The maximum zone-centre phonon frequency without LO shift, mean nearest-neighbour distance and density of 6 crystals of space group P6_3/mmc were computed with r2SCAN+D3(BJ). VASP was used for all runs, and the table shows the results.

```
crystal  max. phonon at Γ, no LO shift (cm⁻¹)  mean nearest-neighbour distance (Å)  density (g/cm³)
VS2                                     450.1                               2.3511            3.654
SnS2                                    372.8                               2.6094            4.459
InS                                     297.7                               2.5203            4.609
InSe                                    229.0                               2.6440            5.422
InTe                                    207.1                               2.8139            5.580
VTe2                                    297.4                               2.7058            6.547
```

In general, a higher maximum zone-centre phonon frequency without LO shift goes with a smaller mean nearest-neighbour distance. SnS2 and InS go against this. SnS2 has a higher maximum zone-centre phonon frequency without LO shift (372.8 cm⁻¹ against 297.7 cm⁻¹), yet its mean nearest-neighbour distance is larger (2.6094 Å against 2.5203 Å). At the top of the range in mean nearest-neighbour distance is InTe, with 2.8139 Å. At the bottom is VS2, with 2.3511 Å.